## Calculated maximum shift of a host atom and defect formation energy for iron vacancies in crystals that contain arsenic

Below are 6 iron vacancies in crystals that contain arsenic. We calculated their maximum shift of a host atom and defect formation energy with PET-OMat-S, using UPET 0.3.1.

| crystal | crystal structure | defect | max. shift of a host atom (Å) | defect formation energy (eV) |
|---|---|---|---|---|
| BaFe2As2 | I4/mmm | Fe vacancy, cell of 24 atoms | 0.159 | 0.436 |
| LiFeAs | P4/nmm | Fe vacancy, cell of 23 atoms | 0.163 | 0.718 |
| FeSbAs | Pmn2_1 | Fe vacancy, cell of 23 atoms | 0.134 | 1.415 |
| SrFe2As2 | I4/mmm | Fe vacancy, cell of 24 atoms | 0.181 | 0.243 |
| CaFe2As2 | I4/mmm | Fe vacancy, cell of 24 atoms | 0.179 | 0.122 |
| NaFeAs | P4/nmm | Fe vacancy, cell of 23 atoms | 0.189 | 0.296 |

The maximum shift of a host atom is largest for the Fe vacancy in NaFeAs (0.189 Å) and smallest for the Fe vacancy in FeSbAs (0.134 Å). Compare the maximum shift of a host atom and defect formation energy columns. Mostly, where the maximum shift of a host atom is larger, the defect formation energy is lower. Take the Fe vacancy in NaFeAs and the Fe vacancy in CaFe2As2. The maximum shift of a host atom of the Fe vacancy in NaFeAs is larger (0.189 Å vs. 0.179 Å), but its defect formation energy is higher (0.296 eV vs. 0.122 eV). This goes against the trend.

The defects are neutral. Their energies are for atoms exchanged with the pure elements.